For 11 crystals of space group Imm2 that contain nitrogen, volume per atom and density were computed with MACE-MPA-0, using MACE 0.3.16, and are collected below. Mean atomic mass comes from the chemical formula, not from the calculations.

| crystal | volume per atom (Å³) | mean atomic mass (u) | density (g/cm³) |
|---|---|---|---|
| Ta2NbN3 | 11.354 | 82.80 | 12.11 |
| ZrHf2Nb2N5 | 11.583 | 70.41 | 10.09 |
| Ti3MoN2 | 12.545 | 44.59 | 5.90 |
| Si3Ge3N8 | 9.242 | 29.59 | 5.32 |
| AlGa2N3 | 11.328 | 34.74 | 5.09 |
| In3As2N | 24.109 | 84.72 | 5.83 |
| Sc3AlGaN5 | 10.566 | 30.16 | 4.74 |
| SrSi6N8 | 12.031 | 24.55 | 3.39 |
| Ga8As2PN5 | 15.473 | 50.54 | 5.42 |
| Ga3Fe3N4Cl4 | 15.159 | 41.04 | 4.50 |
| Hf2Ti2WN5 | 10.670 | 70.66 | 11.00 |

Looking down the density column, the values run from 3.39 g/cm³ for SrSi6N8 to 12.11 g/cm³ for Ta2NbN3. As a rule, though with exceptions, the mean atomic mass is higher in crystals whose density is higher. Not every pair follows the tendency. The density of Si3Ge3N8 is higher than that of Ga3Fe3N4Cl4 (5.32 g/cm³ versus 4.50 g/cm³), while its mean atomic mass of 29.59 u is lower than the 41.04 u of Ga3Fe3N4Cl4. Density of Ga3Fe3N4Cl4 is below that of Si3Ge3N8 in spite of heavier atoms, because each atom of Ga3Fe3N4Cl4 occupies more volume, 15.159 Å³ versus 9.242 Å³. A further pair goes against the trend as well. Compared with In3As2N, ZrHf2Nb2N5 has the higher density, 10.09 g/cm³ against 5.83 g/cm³, but its mean atomic mass, at 70.41 u, is lower than the 84.72 u of In3As2N. Heavier atoms, lower density: for In3As2N this comes from the larger volume per atom, 24.109 Å³ compared with 11.583 Å³ for ZrHf2Nb2N5. Similar density does not mean similar mean atomic mass here. Ti3MoN2 (5.90 g/cm³) and In3As2N (5.83 g/cm³) reach 44.59 u and 84.72 u respectively. Among the 4 crystals that contain gallium, the mean density comes to 4.94 g/cm³, while the others have a mean of 7.66 g/cm³.